**Density and mean nearest-neighbour distance for a set of crystals that contain selenium**

Below are 11 crystals that contain selenium with their density and mean nearest-neighbour distance. The values come from calculations with Stillinger-Weber, run in LAMMPS. The calculations do not give the mean atomic mass. The formula does.

| crystal | structure | density (g/cm³) | mean nearest-neighbour distance (Å) | mean atomic mass (u) |
|---|---|---|---|---|
| Zn4TeSeS2 | P1 | 4.829 | 2.411 | 66.5 |
| ZnHg3Se4 | P3m1 | 7.663 | 2.558 | 122.9 |
| Cd2SeS | Pm | 5.316 | 2.550 | 84.0 |
| Zn5CdSe2S4 | P3m1 | 4.646 | 2.376 | 60.5 |
| Zn6Te4SeS | C2 | 5.404 | 2.496 | 84.5 |
| Zn3Te2Se | Imm2 | 5.550 | 2.525 | 88.4 |
| Cd6HgTe6Se | Cm | 6.184 | 2.750 | 122.8 |
| ZnCd3HgTe4Se | C222 | 6.296 | 2.685 | 119.3 |
| Zn4TeSeS2 | P3m1 | 4.821 | 2.416 | 66.5 |
| Cd3HgSe4 | Pc | 6.376 | 2.621 | 106.7 |
| HgSe | wurtzite | 8.246 | 2.634 | 139.8 |

The mean nearest-neighbour distance is largest for Cd6HgTe6Se (2.750 Å) and smallest for Zn5CdSe2S4 (2.376 Å). Crystals with a larger mean nearest-neighbour distance mostly have a higher mean atomic mass. Compare Cd6HgTe6Se and HgSe. Cd6HgTe6Se has a larger mean nearest-neighbour distance, 2.750 Å against 2.634 Å. Yet its mean atomic mass is lower, 122.8 u against 139.8 u. A further exception is ZnCd3HgTe4Se compared with ZnHg3Se4. The mean nearest-neighbour distance of ZnCd3HgTe4Se is larger, 2.685 Å compared with 2.558 Å. Yet its mean atomic mass, 119.3 u, is lower than the 122.9 u of ZnHg3Se4. The mean nearest-neighbour distance of Cd3HgSe4 is 2.621 Å, that of HgSe is 2.634 Å. These are almost equal. The mean atomic mass, however, is 106.7 u for Cd3HgSe4 and 139.8 u for HgSe.